### Table: net spin moment per atom and volume per atom for crystals that contain nickel

This table holds the net spin moment per atom and volume per atom for 9 crystals that contain nickel. None of it is measured: the numbers were computed with PBE, using VASP.

```
crystal    structure  net moment per atom (μB)  volume per atom (Å³)
BaTl4Ni         Pmma                       0.0                  28.2
BaNiBi          Pnma                       0.0                  26.9
La2Ni5Si4       Fmmm                       0.0                  16.0
NiCu2Pd2      P4/mmm                       0.2                  13.2
MnCoNiPt        Pmmm                       1.4                  12.7
MnNi9Pt2      P4/mmm                       0.8                  12.0
V4Ni2B         Fd-3m                       0.1                  11.9
FeCoNi          Pmm2                       1.6                  11.1
MgFe4NiO8        R3m                       0.8                  10.7
```

There is a rough trend in the table: a larger volume per atom mostly comes with a smaller net spin moment per atom. An exception to watch for is MnCoNiPt. Its volume per atom of 12.7 Å³ is above the 11.9 Å³ of V4Ni2B, and still its net spin moment per atom (1.4 μB) is larger than that of V4Ni2B (0.1 μB). Although MnNi9Pt2 and V4Ni2B are close in volume per atom (12.0 Å³ and 11.9 Å³), they are well apart in net spin moment per atom (0.8 μB and 0.1 μB).